This table gives calculated values of the elastic constant C44, elastic constant C11 and Debye temperature for 11 crystals of space group P3m1. All values come from PET-OMat-S+D3(BJ) calculations run in UPET 0.3.1.

| crystal | C44 (GPa) | C11 (GPa) | elastic Debye temperature (K) |
|---|---|---|---|
| Cd2HgTe3 | 9 | 57.61 | 132.4 |
| HgCdTe2 | 11 | 58.18 | 139.7 |
| AlGa2In3Sb6 | 17 | 72.13 | 202.9 |
| Si6GeSn5 | 28 | 94.52 | 309.2 |
| In2AsP | 23 | 96.34 | 255.4 |
| Al3In3As5P | 27 | 109.23 | 293.7 |
| AlInAsP | 27 | 110.94 | 314.5 |
| Al3SbAs2 | 31 | 117.15 | 337.4 |
| Ga2AsP | 35 | 137.04 | 358.6 |
| Al2AsP | 35 | 141.50 | 440.5 |
| AlGaPN | 44 | 172.41 | 500.0 |

The highest Debye temperature in the table belongs to AlGaPN and the lowest Debye temperature to Cd2HgTe3. If you compare the Debye temperature and the elastic constant C44 column, you will see that a higher Debye temperature mostly goes with a higher elastic constant C44.

Not every pair fits. Take AlInAsP (Debye temperature 314.5 K, elastic constant C44 27 GPa) and Si6GeSn5 (Debye temperature 309.2 K, elastic constant C44 28 GPa): AlInAsP has the higher Debye temperature, yet its elastic constant C44 is lower. Look at the series Al2AsP 440.5 K, Ga2AsP 358.6 K, In2AsP 255.4 K. One element goes down its group from left to right, and the Debye temperature decreases every time. Averaged over the 6 crystals that contain phosphorus, the Debye temperature comes to 360.4 K. The other crystals average 224.3 K.